### Substitution energy and maximum gap near the Fermi level of phosphorus-doped crystals that contain oxygen

Using r2SCAN in VASP 6.6.1, substitution energy and maximum gap near the Fermi level were calculated for 9 phosphorus-doped crystals that contain oxygen, and the table gives the results.

```json
[
  {"crystal": "ZnAl2O4", "crystal structure": "spinel", "defect": "P-doped, cell of 28 atoms", "substitution energy (eV)": 9.025, "max. gap near the Fermi level (eV)": 2.24},
  {"crystal": "InGaZnO4", "crystal structure": "R3m", "defect": "P-doped, cell of 28 atoms", "substitution energy (eV)": 6.887, "max. gap near the Fermi level (eV)": 0.45},
  {"crystal": "AlInO3", "crystal structure": "P6_3/mmc", "defect": "P-doped, cell of 30 atoms", "substitution energy (eV)": 7.757, "max. gap near the Fermi level (eV)": 1.67},
  {"crystal": "ScZnGaO4", "crystal structure": "R3m", "defect": "P-doped, cell of 28 atoms", "substitution energy (eV)": 7.022, "max. gap near the Fermi level (eV)": 1.04},
  {"crystal": "Mg2ZnCdO4", "crystal structure": "P3m1", "defect": "P-doped, cell of 32 atoms", "substitution energy (eV)": 4.221, "max. gap near the Fermi level (eV)": 1.01},
  {"crystal": "SrBi2O6", "crystal structure": "P-31m", "defect": "P-doped, cell of 27 atoms", "substitution energy (eV)": 1.891, "max. gap near the Fermi level (eV)": 0.56},
  {"crystal": "Ba2I2O", "crystal structure": "Ibam", "defect": "P-doped, cell of 50 atoms", "substitution energy (eV)": 5.873, "max. gap near the Fermi level (eV)": 1.00},
  {"crystal": "Zn4SiSnO8", "crystal structure": "F-43m", "defect": "P-doped, cell of 56 atoms", "substitution energy (eV)": 5.852, "max. gap near the Fermi level (eV)": 0.80},
  {"crystal": "ZnSiO3", "crystal structure": "Imm2", "defect": "P-doped, cell of 50 atoms", "substitution energy (eV)": 6.271, "max. gap near the Fermi level (eV)": 1.10}
]
```

In most cases, the maximum gap near the Fermi level is larger where the substitution energy is higher. P-doped InGaZnO4 runs against this: its substitution energy is higher than that of P-doped Mg2ZnCdO4 (6.887 eV against 4.221 eV), yet its maximum gap near the Fermi level, 0.45 eV, is smaller than the 1.01 eV of P-doped Mg2ZnCdO4.

Here every defect is neutral, and atoms are taken from or added to the pure elements.